### Computed density of states near the Fermi level and volume per atom for crystals of space group Pm that contain silicon

With LDA in SIESTA, the density of states near the Fermi level and volume per atom were calculated for 17 crystals of space group Pm that contain silicon. The table collects the results.

```
crystal     DOS within 0.2 eV of the Fermi level (states/eV per atom)  volume per atom (Å³)
NiPd2RuSi4                                                      0.225                  13.3
Ni2PtRuSi4                                                      0.276                  12.8
Pd3PtSi3Ge                                                      0.271                  14.8
HfTa2WSi4                                                       0.473                  14.9
Ni3PdSi4                                                        0.254                  12.2
Pt4Si3Ge                                                        0.232                  15.1
HfV3Si4                                                         0.727                  13.6
ZrTa3Si4                                                        0.478                  15.2
ZrTiNi2Si4                                                      0.329                  13.2
CoPd3Si3Ge                                                      0.285                  13.8
Ni3PtSi3Ge                                                      0.301                  12.7
Pd3PtSiGe3                                                      0.243                  15.4
NiPt3Si4                                                        0.259                  14.0
Co2NiPtSi4                                                      0.261                  12.2
HfNb3Si4                                                        0.500                  15.2
HfTa3Si4                                                        0.463                  15.1
NiPt2RuSi4                                                      0.398                  13.6
```

Knowing the volume per atom of a crystal here says little about its density of states near the Fermi level. Along HfV3Si4 13.6 Å³, HfNb3Si4 15.2 Å³, HfTa3Si4 15.1 Å³, where one element moves down its group of the periodic table, the volume per atom follows no single direction. With volume per atom values of 15.1 Å³ and 15.2 Å³, Pt4Si3Ge and ZrTa3Si4 are almost alike in this respect. Their density of states near the Fermi level, however, differs clearly, at 0.232 states/eV per atom and 0.478 states/eV per atom. For the crystals that contain nickel, 8 in number, the mean volume per atom is 13.0 Å³. The rest come to 14.8 Å³.